Calculated values of band gaps for 7 crystals that contain chlorine are collected in the table. The calculations used PBEsol in the unnamed plane-wave code. Only the formula is needed for the mean atomic mass, so this column is not a calculated result.

```
crystal    structure  band gap (eV)  mean atomic mass (u)
NbCl5           C2/m            2.3                  45.0
ZrCl4           P2/c            3.7                  46.6
CuCl        wurtzite            0.6                  49.5
CuCl     zinc blende            0.6                  49.5
InCl            Cmcm            0.8                  75.1
TlCl3           Pnma            1.5                  77.7
BiCl3           Pnma            3.1                  78.8
```

In this table the mean atomic mass and the band gap show no clear relation. A clear contrast appears between TlCl3 and BiCl3: nearly equal in mean atomic mass (77.7 u, 78.8 u), they differ in band gap (1.5 eV, 3.1 eV).

With PBEsol, calculated band gaps usually come out smaller than measured values.